**Computed maximum gap near the Fermi level, substitution energy and distance to the site's neighbours of point defects in crystals that contain tin**

Listed here are 14 point defects in crystals that contain tin with their maximum gap near the Fermi level, substitution energy and distance to the site's neighbours. These are calculated values, obtained with r2SCAN+rVV10 in the unnamed plane-wave code, not measurements.

| crystal | crystal structure | defect | max. gap near the Fermi level (eV) | substitution energy (eV) | mean distance to neighbours (Å) |
|---|---|---|---|---|---|
| Sn2Sb2Te4S | P-3m1 | Se-doped, cell of 36 atoms | 0.22 | −0.269 | 3.0519 |
| Si9Sn | R3m | Sb-doped, cell of 40 atoms | 0.37 | 0.396 | 2.5552 |
| Zn2GeSnAs4 | I-4 | Pb-doped, cell of 40 atoms | 0.43 | 0.655 | 2.6806 |
| Cu2ZnSnS4 | I-42m | Se-doped, cell of 32 atoms | 0.43 | 3.657 | 2.6660 |
| SnSe2 | CdI2 type | Be-doped, cell of 27 atoms | 0.47 | 2.227 | 2.5472 |
| NaSnP | P6_3mc | Bi-doped, cell of 24 atoms | 0.53 | 1.095 | 2.6708 |
| GeSnBi4Te8 | C2/m | P-doped, cell of 28 atoms | 0.70 | 1.204 | 2.7249 |
| SnPb3O6 | R-3 | Bi-doped, cell of 40 atoms | 0.74 | 2.717 | 2.1305 |
| SnS2 | P6_3mc | Sc-doped, cell of 24 atoms | 1.05 | −2.502 | 2.5767 |
| SiSn6O8 | F-43m | Fe-doped, cell of 60 atoms | 1.21 | 4.650 | 1.8779 |
| GeSnO4 | Cmmm | In-doped, cell of 24 atoms | 1.93 | 2.155 | 2.1229 |
| Ba2SnO4 | I4/mmm | Pb-doped, cell of 35 atoms | 2.86 | 2.880 | 2.1511 |
| Ca2SnO4 | Pbam | Si-doped, cell of 28 atoms | 3.36 | −1.782 | 1.8801 |
| SrSnB2O6 | R-3 | In-doped, cell of 40 atoms | 4.42 | 2.483 | 2.1379 |

The largest distance to the site's neighbours in the table belongs to Se-doped Sn2Sb2Te4S (3.0519 Å). The smallest distance to the site's neighbours belongs to Fe-doped SiSn6O8 (1.8779 Å). Broadly, the distance to the site's neighbours moves against the maximum gap near the Fermi level: a larger maximum gap near the Fermi level mostly goes with a smaller distance to the site's neighbours. Compare P-doped GeSnBi4Te8 with Sb-doped Si9Sn: the maximum gap near the Fermi level of P-doped GeSnBi4Te8 is larger (0.70 eV against 0.37 eV), while its distance to the site's neighbours is larger (2.7249 Å against 2.5552 Å). This runs against the tendency. Of the crystals listed, 6 contain oxygen. Their mean distance to the site's neighbours is 2.0501 Å, while that of the others is 2.6842 Å.

These energies describe neutral defects, where atoms are exchanged with the pure elements.